Listed here are 13 films with (110) faces together with their density of states near the Fermi level and work function, which were computed with LDA using PySCF. Each structure entered these calculations after a prior relaxation with PBEsol.

```
crystal          crystal structure                     film  DOS within 0.2 eV of the Fermi level (states/eV per atom)  work function (eV)
AlCu(110)                   P4/mmm                   11.8 Å                                                       0.34                4.67
CdSe(110)                        –   8 Å, Se at the surface                                                       0.09                5.22
WSi2(110)                        –    9 Å, W at the surface                                                       0.46                5.02
AlGa2InCu2(110)                  –   8 Å, In at the surface                                                       0.43                4.75
AuSn3(110)                  P4/mmm                    8.4 Å                                                       0.67                4.60
AlIr(110)                        –  11 Å, Al at the surface                                                       0.31                5.48
LaPbSe2(110)                     –   8 Å, Pb at the surface                                                       0.54                3.93
NbRh(110)                        –   8 Å, Rh at the surface                                                       1.15                4.84
Au(110)                        bcc                   11.5 Å                                                       0.30                5.60
WMo(110)                      Cmme                    6.4 Å                                                       1.02                4.66
AlGaCu(110)                      –   8 Å, Al at the surface                                                       0.48                4.98
In(110)                        bcc                   13.2 Å                                                       0.57                4.17
Cd2TeSe(110)                     –   8 Å, Te at the surface                                                       0.27                4.97
```

The density of states near the Fermi level and the work function tend to move in opposite directions: where the density of states near the Fermi level is higher, the work function is mostly smaller. The tendency does not hold for every pair. NbRh(110) has the higher density of states near the Fermi level (1.15 states/eV per atom against 0.54 states/eV per atom for LaPbSe2(110)), yet its work function of 4.84 eV is larger than that of LaPbSe2(110), at 3.93 eV. Of all the crystals in the table, NbRh(110) shows the highest density of states near the Fermi level (1.15 states/eV per atom) and CdSe(110) the lowest (0.09 states/eV per atom). Averaged over the 3 entries that contain selenium, the density of states near the Fermi level is 0.30 states/eV per atom, compared with 0.57 states/eV per atom for the rest.